Change in volume per atom and distance to the site's neighbours of point defects in crystals that contain nitrogen

The values of change in volume per atom and distance to the site's neighbours shown here for 6 point defects in crystals that contain nitrogen were obtained from calculations with HSE03, run in the unnamed code.

\begin{tabular}{lrrrr}
\hline
crystal & crystal structure & defect & change in volume (\%) & mean distance to neighbours (Å) \\
\hline
GaN & wurtzite & V-doped, cell of 48 atoms & 0.339 & 1.978 \\
TiN & rock salt & 6.25\% Pd & 1.779 & 2.259 \\
Hf5N4 & R-3m & Ta-doped, cell of 36 atoms & -0.527 & 2.273 \\
MgSiN2 & Pna2\_1 & Na-doped, cell of 32 atoms & 1.689 & 2.301 \\
MoN & P6\_3mc & La-doped, cell of 32 atoms & 4.698 & 2.389 \\
Sc3GeN2 & P6\_3/mmc & As-doped, cell of 36 atoms & 3.933 & 2.501 \\
\hline
\end{tabular}

Of all the entries, As-doped Sc3GeN2 reaches the largest distance to the site's neighbours and V-doped GaN the smallest, with 2.501 Å and 1.978 Å respectively. There is a general tendency for a larger change in volume per atom to go with a larger distance to the site's neighbours. A departure from this pattern is seen for V-doped GaN and Ta-doped Hf5N4. Their changes in volume per atom are 0.339 % and -0.527 %, so V-doped GaN has the larger change in volume per atom, but the distances to the site's neighbours are 1.978 Å and 2.273 Å, so the distance to the site's neighbours of V-doped GaN is smaller.